Table of Poisson's ratio, Debye temperature, minimum optical phonon frequency and elastic constant C13 for crystals that contain lead

The following table reports calculated Poisson's ratio, Debye temperature, minimum optical phonon frequency and elastic constant C13 for 17 crystals that contain lead. The calculations were made with SevenNet-0, and SevenNet was used throughout.

| crystal | structure | Poisson's ratio | elastic Debye temperature (K) | min. optical phonon at Γ (cm⁻¹) | C13 (GPa) |
|---|---|---|---|---|---|
| CaSn2PbO6 | P4/mmm | 0.276 | 467.13 | -118.6 | 85 |
| SrSn2PbO6 | P4/mmm | 0.269 | 446.97 | -92.2 | 81 |
| CaHf2PbO6 | P4/mmm | 0.288 | 434.34 | -140.6 | 85 |
| BaHf2PbO6 | P4/mmm | 0.276 | 420.20 | -85.8 | 92 |
| SrNb2PbO6 | P4/mmm | 0.343 | 406.68 | -28.3 | 98 |
| Sr2ZrPbO6 | P4mm | 0.346 | 324.56 | 25.6 | 70 |
| YPbPS | P4/mmm | 0.315 | 254.94 | 39.7 | 25 |
| WPb2TeO8 | I-4 | 0.373 | 209.84 | 48.0 | 49 |
| Cs2SnPbF6 | P4/mmm | 0.329 | 207.69 | -183.3 | 24 |
| GePb3Se4 | P4/mmm | 0.276 | 192.18 | -124.0 | 9 |
| Zr4AlPb | P-6m2 | 0.415 | 178.20 | 34.5 | 53 |
| CsNaPb2F6 | R3 | 0.367 | 156.31 | 44.5 | 26 |
| CsTlPb2F6 | R3 | 0.348 | 145.31 | 35.9 | 21 |
| Zn5PbTe6 | P3m1 | 0.374 | 144.02 | 13.6 | 27 |
| Pb2SbF | P4/mmm | 0.378 | 135.71 | -25.9 | 32 |
| Pd3GePb2 | R-3m | 0.428 | 135.50 | -34.8 | 75 |
| CsInPb2F6 | R3 | 0.344 | 119.82 | 37.0 | 11 |

- In general, a higher Poisson's ratio is accompanied by a lower Debye temperature, though the relation is not strict.
- An exception is found in Zr4AlPb and CsInPb2F6. The Poisson's ratio of Zr4AlPb is higher (0.415 against 0.344), but its Debye temperature, at 178.20 K, is higher than that of CsInPb2F6, at 119.82 K.
- The Poisson's ratio ranges from 0.269 for SrSn2PbO6 to 0.428 for Pd3GePb2.

A negative number among the tabulated phonon frequencies represents an imaginary frequency. It follows that the structure, in the form examined, is not a stable one. Calculations of this kind do not show whether all of these crystals can be made, and some of them exist only on paper.